# Mean nearest-neighbour distance and energy above the bulk across single layers

This page collects 9 single layers together with their mean nearest-neighbour distance and energy above the bulk, which we calculated with PET-OMat-S+D3(BJ) using UPET.

| crystal | mean nearest-neighbour distance (Å) | energy above the bulk (J/m²) |
|---|---|---|
| Nb2O5 | 1.862 | 0.535 |
| NiO2 | 1.870 | 0.428 |
| TiPBr | 2.495 | 0.470 |
| ZrHfSn2S8 | 2.542 | 0.350 |
| Sn4TeS7 | 2.612 | 0.308 |
| Sn3Se2S4 | 2.613 | 0.328 |
| NdIO | 2.711 | 0.321 |
| BiSbTe3 | 3.048 | 0.388 |
| BiTeI | 3.114 | 0.275 |

Nb2O5 shows the highest energy above the bulk in this set, 0.535 J/m², and BiTeI the lowest, 0.275 J/m². On the whole, the energy above the bulk runs against the mean nearest-neighbour distance: where the mean nearest-neighbour distance is larger, the energy above the bulk tends to be lower. One exception to this is BiSbTe3, which has a larger mean nearest-neighbour distance than Sn4TeS7 (3.048 Å against 2.612 Å), yet its energy above the bulk of 0.388 J/m² is higher than the 0.308 J/m² of Sn4TeS7. Taken as a group, the 3 crystals that contain tellurium have a mean energy above the bulk of 0.324 J/m², the others one of 0.405 J/m². Although the mean nearest-neighbour distance of TiPBr (2.495 Å) is almost equal to that of ZrHfSn2S8 (2.542 Å), the two crystals differ markedly in energy above the bulk: 0.470 J/m² against 0.350 J/m².